# Transverse speed of sound, elastic constant C12, volume per atom and Young's modulus for crystals that contain sulfur

For 12 crystals that contain sulfur we calculated the transverse speed of sound, elastic constant C12, volume per atom and Young's modulus with PET-OMat-S+D3(BJ) in UPET 0.3.1. The values are set out in the following table.

```
crystal            transverse speed of sound (km/s)  C12 (GPa)  volume per atom (Å³)  Young's modulus (GPa)
La2Se2S (P-6m2)                                 1.6       66.5                 33.91                     31
Cd3TeSeS (P3m1)                                 1.6       39.5                 29.36                     37
Cd4TeSe2S (P-42m)                               1.6       43.1                 29.21                     36
Mg3TeSeS (P3m1)                                 2.0       39.0                 26.74                     35
Y2ZnS4 (spinel)                                 2.7       56.2                 23.08                     73
LuVS4 (I4_1/amd)                                2.3       24.1                 22.52                     61
CdZnS2 (P3m1)                                   2.2       49.8                 22.23                     58
Cd6SeS5 (P-62m)                                 1.6       60.6                 20.79                     44
ZnBe3Te2S2 (R3m)                                3.1       44.1                 19.15                    106
CaMg2S3 (P-3m1)                                 4.3       43.7                 18.77                    123
Cu3SbS3 (R3c)                                   1.8       36.2                 17.22                     49
SnSO (P2_13)                                    1.9       86.6                 15.83                     61
```

There is a general tendency for the transverse speed of sound to be higher where the Young's modulus is higher. Cd6SeS5 and Mg3TeSeS are an exception: the Young's modulus of Cd6SeS5 is higher (44 GPa against 35 GPa), but its transverse speed of sound of 1.6 km/s is lower than that of Mg3TeSeS (2.0 km/s). CaMg2S3 shows the highest Young's modulus in the table, at 123 GPa, whilst La2Se2S shows the lowest, at 31 GPa. Averaged over the 5 crystals that contain selenium, the Young's modulus is 37 GPa. For the others the mean is 76 GPa.

Whether each of these crystals can actually be prepared is not shown by such calculations, and some of them are purely hypothetical.